## Computed effective electron mass and volume per atom of crystals of 5 elements

For 11 crystals of 5 elements, we calculated the effective electron mass and volume per atom with PBEsol, using the unnamed plane-wave code. The results are given below. Unlike the other columns, the mean atomic mass is derived from the formula rather than calculated.

| crystal | mean atomic mass (u) | electron mass (mₑ) | volume per atom (Å³) |
|---|---|---|---|
| Cs2InAgBr3Cl3 (Fmm2) | 83 | 0.20 | 30.246 |
| Cs2InAgBrCl5 (I4mm) | 75 | 0.24 | 28.737 |
| BaPbIClF2 (Pm) | 91 | 0.81 | 24.428 |
| Zr4Hf2Ni3Pt3Ge6 (P-4m2) | 107 | 0.60 | 17.797 |
| ZrHf5Ni3Pt3Ge6 (Pmm2) | 121 | 0.58 | 17.680 |
| Ba2Sr3Ta2Nb2O15 (P3m1) | 55 | 0.76 | 13.529 |
| BaSrHfTiO6 (Pmm2) | 55 | 0.63 | 13.236 |
| Mg4SiGeSn2N8 (P1) | 34 | 0.23 | 12.538 |
| Lu2Sc2Ga2InN7 (Imm2) | 57 | 0.33 | 11.485 |
| Zn4AsPH2O10 (P1) | 29 | 0.39 | 11.159 |
| Mg3CdSiSnO8 (R3m) | 33 | 0.29 | 11.076 |

Values of the volume per atom lie between 11.076 Å³, for Mg3CdSiSnO8, and 30.246 Å³, for Cs2InAgBr3Cl3. Where the volume per atom is larger, the mean atomic mass is usually higher too. Compared with ZrHf5Ni3Pt3Ge6, Cs2InAgBr3Cl3 has a larger volume per atom (30.246 Å³ against 17.680 Å³) but a lower mean atomic mass (83 u against 121 u), contrary to the trend. Cs2InAgBrCl5 and Zr4Hf2Ni3Pt3Ge6 likewise do not follow the tendency. The volume per atom is larger for Cs2InAgBrCl5 (28.737 Å³) than for Zr4Hf2Ni3Pt3Ge6 (17.797 Å³), whereas the mean atomic mass is lower for Cs2InAgBrCl5 (75 u) than for Zr4Hf2Ni3Pt3Ge6 (107 u).